The following table holds calculated density, formation energy and mean nearest-neighbour distance for 18 crystals of space group P2. The calculations used PBEsol and were run in VASP. These calculations leave open whether all the crystals can be made, and a number of them exist only on paper.

| crystal | density (g/cm³) | formation energy (eV/atom) | mean nearest-neighbour distance (Å) |
|---|---|---|---|
| NbSiO4 | 2.88 | -2.513 | 1.6968 |
| ZnCuW2O8 | 7.97 | -1.801 | 1.8805 |
| Ti3GeO8 | 4.79 | -2.795 | 1.8814 |
| TaAl2SbO8 | 6.68 | -2.617 | 1.9014 |
| LuScNb2O8 | 6.22 | -3.205 | 1.9484 |
| VSn3O8 | 6.49 | -1.890 | 1.9739 |
| ZrHfSn2O8 | 7.31 | -2.656 | 2.0331 |
| Hf2N2O | 10.87 | -2.295 | 2.0734 |
| AlGa2InP2N2 | 4.73 | -0.303 | 2.0997 |
| Na6WPbO8 | 5.39 | -1.760 | 2.1155 |
| Hf2Ti2CN | 9.34 | -1.024 | 2.1275 |
| K6BiSbO8 | 4.30 | -1.503 | 2.2563 |
| ZnHg5SeS5 | 7.28 | -0.274 | 2.4662 |
| TiTaVSi6 | 6.10 | -0.611 | 2.5118 |
| HfTaVSi6 | 7.51 | -0.565 | 2.5349 |
| ZrTaVSi6 | 6.32 | -0.571 | 2.5388 |
| HfTiNb2Si8 | 6.05 | -0.639 | 2.5574 |
| InAu9Sn2 | 16.06 | -0.074 | 2.8555 |

A higher formation energy is, for the most part, accompanied by a larger mean nearest-neighbour distance. ZnCuW2O8 and ZrHfSn2O8 depart from this pattern. The formation energy is higher for ZnCuW2O8 (-1.801 eV/atom) than for ZrHfSn2O8 (-2.656 eV/atom), yet the mean nearest-neighbour distance of ZnCuW2O8, at 1.8805 Å, is smaller than the 2.0331 Å found for ZrHfSn2O8. The mean formation energy is -2.304 eV/atom for the 10 crystals that contain oxygen and -0.508 eV/atom for the others.